Change in volume per atom and distance to the site's neighbours of point defects in crystals that contain nitrogen

Calculated values of the change in volume per atom and distance to the site's neighbours for 11 point defects in crystals that contain nitrogen are collected in the table. The calculations used PET-MAD-S 1.6 in UPET 0.3.1.

```
crystal    crystal structure                      defect  change in volume (%)  mean distance to neighbours (Å)
In8As5N3               I-4m2  Te-doped, cell of 32 atoms                 1.853                             2.77
WMoN2               P6_3/mmc                    12.5% Sn                 2.755                             2.40
TaMoN                 P4/nmm   F-doped, cell of 24 atoms                 1.135                             2.38
TaNbCN                  P3m1   P-doped, cell of 36 atoms                 2.156                             2.38
YSc2InN4                P2/m                     12.5% O                -0.118                             2.36
TiNb2CN2                Imm2                      10% Hf                 0.578                             2.23
ZrTiN2                  R-3m  Nb-doped, cell of 28 atoms                 0.814                             2.22
Ti2CN                 P4/mmm                       10% O                 0.076                             2.22
ZrWN2                    P-6                    16.7% Ti                -1.784                             2.18
TiNb2MoN4              P-3m1                     6.25% C                 0.630                             2.16
Nb2N                   P-31m   W-doped, cell of 27 atoms                -0.657                             2.13
```

In most cases, a crystal with a larger change in volume per atom also has a larger distance to the site's neighbours. Compare TiNb2MoN4 with 6.25% C with YSc2InN4 with 12.5% O. The change in volume per atom of TiNb2MoN4 with 6.25% C is larger (0.630 % against -0.118 %), while its distance to the site's neighbours is smaller (2.16 Å against 2.36 Å). For the distance to the site's neighbours, the extremes are Te-doped In8As5N3 at 2.77 Å and W-doped Nb2N at 2.13 Å. A mean distance to the site's neighbours of 2.21 Å is found for the 4 crystals that contain titanium, and one of 2.37 Å for the others.